For 7 crystals that contain arsenic, formation energy and density were calculated with PET-MAD-S 1.6, using UPET 0.3.1. The results are tabulated below. Atomic masses were taken from the formulas. They are not calculation output.

| crystal | structure | formation energy (eV/atom) | mean atomic mass (u) | density (g/cm³) |
|---|---|---|---|---|
| NaAsNCl | R3m | −0.3922 | 36.84 | 3.81 |
| BeGeAsP | I2_12_12_1 | −0.2773 | 46.88 | 4.16 |
| Cd4AsPCl2 | Pm | −0.5219 | 78.30 | 4.56 |
| AlGaIn2As4 | Cm | −0.4390 | 78.25 | 5.10 |
| In2SbAs | Pmn2_1 | −0.2931 | 106.58 | 5.62 |
| Zn2AsI | R-3m | −0.2232 | 83.15 | 6.19 |
| Mo2AsP3 | Cm | −0.4451 | 59.96 | 6.47 |

Formation energy is highest for Zn2AsI, at −0.2232 eV/atom, and lowest for Cd4AsPCl2, at −0.5219 eV/atom. Formation energy and mean atomic mass show no clear relation in this table.